## Calculated band gaps of crystals that contain beryllium

The table below lists the band gaps of 7 crystals that contain beryllium, as calculated with G0W0@PBE in VASP 6.6.1. All structures were relaxed beforehand with r2SCAN, and these geometries were kept for the present calculations. The mean atomic mass listed for each crystal is fixed by its formula rather than computed.

| crystal | structure | band gap (eV) | mean atomic mass (u) |
|---|---|---|---|
| BeO | P4_2/mnm | 9.95 | 12.5 |
| BeSe | P4_2/mnm | 4.13 | 44.0 |
| Sc2BeP2S | P-6m2 | 1.36 | 32.2 |
| BeTeO4 | I-4 | 5.63 | 33.4 |
| BeS | P4_2/mnm | 4.82 | 20.5 |
| Mg3BeTe4 | P-43m | 3.51 | 74.0 |
| La2BeSb2Te | P-6m2 | 1.21 | 109.7 |

The band gaps range from 1.21 eV for La2BeSb2Te to 9.95 eV for BeO. When the crystals are compared in pairs, the one with the higher mean atomic mass usually has the smaller band gap. Compare BeSe and Sc2BeP2S: the mean atomic mass is higher for BeSe (44.0 u against 32.2 u), whereas the band gap of BeSe is larger (4.13 eV against 1.36 eV). This does not follow the tendency. In BeO 9.95 eV, BeS 4.82 eV, BeSe 4.13 eV, where one element is exchanged for successive members of the same group, the band gap drops from each compound to the next.